I calculated the volume per atom and maximum atomic spin moment of 17 crystals of space group Cmmm with PBE in VASP 6.6.1, and the results are in the table below.

```
crystal	volume per atom (Å³)	max. spin moment of an atom (μB)
Y4Mn13B4	15.14	2.84
Fe3Co2Ni	11.48	2.78
Fe2CoPd	12.66	2.76
Fe7Pd	12.16	2.70
Lu2Mn3Si6	16.03	2.62
Fe7Co	11.42	2.50
Lu2Mn3B2P4	13.25	2.45
Zn3Fe8Cu2B4	10.30	1.69
Ca4Co13B4	13.71	1.64
Hf2TiVN4	10.68	1.46
TiV3O8	10.17	1.02
RuOs	14.61	0.64
Mn2AlC2	9.09	0.45
TiTa2NbO8	11.76	0.40
La2AlNi9	14.53	0.05
Lu2Ni3B2C4	9.49	0.00
La3Ni2Sn7	25.09	0.00
```

Of all the crystals here, La3Ni2Sn7 has the largest volume per atom (25.09 Å³), while Mn2AlC2 has the smallest (9.09 Å³). The maximum atomic spin moment does not follow the volume per atom in any obvious pattern here.